Calculated shear modulus, volume per atom, density and bulk modulus of crystals of two elements

We calculated the shear modulus, volume per atom, density and bulk modulus of 16 crystals of two elements with PBEsol in VASP 6.6.1. The results are collected in the table below.

| crystal | structure | shear modulus (GPa) | volume per atom (Å³) | density (g/cm³) | bulk modulus (GPa) |
|---|---|---|---|---|---|
| FeRu | P4/mmm | 183.8 | 11.71 | 11.130 | 327.24 |
| CoB | Pnma | 163.7 | 7.52 | 7.702 | 331.83 |
| W3Mo | Fm-3m | 150.2 | 15.62 | 17.209 | 315.65 |
| FeTe2 | Pa-3 | 89.5 | 19.65 | 8.761 | 115.30 |
| NbSe | NiAs type | 84.1 | 17.27 | 8.265 | 165.34 |
| AgMo3 | Pm-3n | 67.8 | 15.50 | 10.601 | 246.58 |
| WSi | CsCl type | 64.8 | 13.94 | 12.618 | 247.99 |
| Si2Ge | I-4m2 | 59.0 | 20.99 | 3.396 | 85.53 |
| RhS2 | Pa-3 | 58.7 | 15.14 | 6.106 | 149.09 |
| GeAs3 | Im-3m | 55.1 | 19.38 | 6.372 | 86.83 |
| SiSb | rock salt | 47.3 | 21.84 | 5.696 | 81.30 |
| Cu2Sb | P4/nmm | 43.1 | 15.80 | 8.716 | 109.82 |
| SiSn | zinc blende | 38.2 | 26.97 | 4.519 | 61.31 |
| Nb3Ag | Fm-3m | 37.3 | 17.33 | 9.259 | 178.03 |
| ZnAg | WC type | 35.6 | 15.39 | 9.346 | 108.87 |
| LuMg3 | Cu3Au type | 16.1 | 23.90 | 4.306 | 43.41 |

When the crystals are compared by bulk modulus, those with a higher bulk modulus mostly also have a higher density. The tendency does not hold for CoB and ZnAg. For CoB, the bulk modulus is 331.83 GPa and the density is 7.702 g/cm³. For ZnAg, they are 108.87 GPa and 9.346 g/cm³. So CoB has the higher bulk modulus but the lower density. W3Mo has the highest density, 17.209 g/cm³. Si2Ge has the lowest, 3.396 g/cm³.